**Lattice parameter a and density of states near the Fermi level of crystals of space group Imm2**

Lattice parameter a and density of states near the Fermi level, calculated with PBE+D3 in CP2K 2026.2, for 13 crystals of space group Imm2. Values are below. The mean atomic mass column comes from the formula, not from the calculations.

```
crystal      a (Å)  DOS within 0.2 eV of the Fermi level (states/eV per atom)  mean atomic mass (u)
Si3GeC2      3.208                                                      0.131                    30
In2B3P5      3.490                                                      0.024                    42
SrCuPbO3     3.567                                                      0.131                    68
Si2Ge3C      3.648                                                      0.070                    48
In2B3As5     3.686                                                      0.027                    64
Al3As2N      3.706                                                      0.030                    41
Ga3As2N      3.770                                                      0.035                    62
GeSn3C2      3.817                                                      0.081                    75
Al2Ga3Sb3N2  3.856                                                      0.151                    66
GePb3C2      3.917                                                      0.158                   120
CaAl2In2     4.360                                                      0.295                    65
SrAl2In2     4.607                                                      0.263                    74
GeSn2Pb3     4.700                                                      0.211                   155
```

Most crystals here follow one pattern. The higher the density of states near the Fermi level, the larger the lattice parameter a. A few break it. Not all pairs follow. For Si3GeC2, density of states near the Fermi level is 0.131 states/eV per atom and lattice parameter a is 3.208 Å. For Al3As2N, density of states near the Fermi level is 0.030 states/eV per atom and lattice parameter a is 3.706 Å. So the higher density of states near the Fermi level comes with the smaller lattice parameter a here. Another exception: SrCuPbO3 against Ga3As2N. The density of states near the Fermi level of SrCuPbO3 is higher, 0.131 states/eV per atom against 0.035 states/eV per atom. Its lattice parameter a is still smaller, 3.567 Å against 3.770 Å. The density of states near the Fermi level of CaAl2In2 is the highest here, 0.295 states/eV per atom. That of In2B3P5 is the lowest, 0.024 states/eV per atom. Average density of states near the Fermi level: 0.031 states/eV per atom over the 3 crystals that contain arsenic, 0.151 states/eV per atom over all others.